This table holds 10 point defects in crystals that contain magnesium. Its columns give the gap between filled and empty levels and defect formation energy. All values came from PBEsol calculations in GPAW.

```
crystal     crystal structure                                                                      defect  gap between filled and empty levels (eV)  defect formation energy (eV)
Mg2Si            antifluorite                                         Si-on-Mg antisite, cell of 24 atoms                                      0.00                           1.8
Mg2Ge            antifluorite                                           Cu interstitial, cell of 25 atoms                                      0.00                           0.8
MgV2O6                   C2/m                                   O vacancy (2-fold site), cell of 26 atoms                                      0.25                           4.5
MgAlInO4                  R3m                                         Al-on-In antisite, cell of 28 atoms                                      2.51                          -2.7
MgZn2CdS4                P3m1  S interstitial, +1.5% biaxial strain in the (0001) plane, cell of 33 atoms                                      1.12                           1.5
MgZn3O4                 I-42m        O vacancy, +2.4% biaxial strain in the (001) plane, cell of 31 atoms                                      1.48                           4.3
MgTi2CdO6                  R3                                         Ti-on-Mg antisite, cell of 40 atoms                                      0.00                           0.8
Mg4ZnCdAs4                 P1                 Zn-on-As antisite (next to 1 Cd and 6 Mg), cell of 30 atoms                                      0.00                           2.6
CaMgSi                   Pnma                                         Mg-on-Si antisite, cell of 24 atoms                                      0.00                           2.2
MgHgTeSe                  R3m                                                Se vacancy, cell of 27 atoms                                      0.67                           2.4
```

No clear pattern connected gap between filled and empty levels with defect formation energy among these crystals. Among the crystals that contain oxygen, 4 in all, the gap between filled and empty levels averaged 1.06 eV. The remaining crystals averaged 0.30 eV. The defects were neutral. Their energies were taken for atoms exchanged with the pure elements.